## Computed volume per atom and band gap for crystals that contain chlorine

Listed below are the volume per atom and band gap of 9 crystals that contain chlorine, as calculated in GPAW with PBE. It should be kept in mind that the mean atomic mass follows from the formula and is therefore not an outcome of the calculations.

| crystal | structure | volume per atom (Å³) | band gap (eV) | mean atomic mass (u) |
|---|---|---|---|---|
| SnHClO | Pmm2 | 18.2 | 1.18 | 42.8 |
| CuAgCl2 | P3m1 | 23.3 | 0.32 | 60.6 |
| Sr2CuI2Cl4 | I4/mmm | 34.8 | 0.00 | 70.5 |
| Na6CdCl8 | Fm-3m | 24.5 | 4.12 | 35.6 |
| CsClO3 | R3m | 21.7 | 5.29 | 43.3 |
| CsTlCl3 | Fm-3m | 36.2 | 1.03 | 88.7 |
| Sn2SbCl | R-3m | 30.5 | 0.00 | 98.7 |
| LaCuNCl | R3m | 23.5 | 2.04 | 63.0 |
| NaHgCl2 | P4/mmm | 26.1 | 0.00 | 73.6 |

A tendency can be observed for the mean atomic mass to be lower in crystals whose band gap is larger, though not without exceptions. The tendency does not hold for CsTlCl3 and Sr2CuI2Cl4. The band gap is 1.03 eV for CsTlCl3 and 0.00 eV for Sr2CuI2Cl4, but the mean atomic mass of CsTlCl3, 88.7 u, is higher than the 70.5 u of Sr2CuI2Cl4. PBE usually gives volumes slightly larger than measured ones, and therefore densities that are slightly too low.